The table lists the substitution energy, change in volume per atom and distance to the site's neighbours of 11 gallium-doped crystals. All values were calculated with MACE-MPA-0+D3(BJ) in MACE.

```
crystal     crystal structure                                                                defect  substitution energy (eV)  change in volume (%)  mean distance to neighbours (Å)
SnC               zinc blende                                            Ga-doped, cell of 32 atoms                    -0.139                 -1.82                             2.08
NaCdSb                   Pnma                                            Ga-doped, cell of 24 atoms                     0.166                 -0.68                             2.80
Zn6SeS5                  P3m1                                            Ga-doped, cell of 36 atoms                     0.491                 -0.16                             2.31
Al2In3As4N                R3m                                            Ga-doped, cell of 30 atoms                     0.210                  0.12                             2.47
Zn4SiSnO8                 I-4                                            Ga-doped, cell of 28 atoms                    -0.474                  0.18                             1.88
MnAlFe2                  Immm  Ga-doped, +0.75% biaxial strain in the (100) plane, cell of 32 atoms                     0.563                  0.18                             2.45
SiC                       R3m     Ga-doped, −1% biaxial strain in the (111) plane, cell of 32 atoms                     1.661                  0.57                             1.99
MgZnO2                   P3m1                                            Ga-doped, cell of 32 atoms                    -0.217                  0.61                             1.89
Mg3ZnO4                P4/mmm                                            Ga-doped, cell of 32 atoms                     1.015                  0.94                             2.04
AlInCdO4                  R3m                                            Ga-doped, cell of 28 atoms                     2.605                  1.17                             1.97
LiC                      Immm                                            Ga-doped, cell of 32 atoms                     2.985                  2.58                             1.85
```

The change in volume per atom ranges from -1.82 % for Ga-doped SnC to 2.58 % for Ga-doped LiC. Sort the crystals by change in volume per atom. The distance to the site's neighbours then mostly falls. So a larger change in volume per atom tends to mean a smaller distance to the site's neighbours.

Ga-doped Mg3ZnO4 has a larger change in volume per atom than Ga-doped Zn4SiSnO8 (0.94 % against 0.18 %). Yet its distance to the site's neighbours is larger: 2.04 Å against 1.88 Å. Likewise, Ga-doped Al2In3As4N does not follow the trend when set beside Ga-doped SnC. It has a larger change in volume per atom (0.12 % against -1.82 %). Yet its distance to the site's neighbours is larger (2.47 Å against 2.08 Å). All defects here are neutral, and the energies refer to exchange of atoms with the pure elements.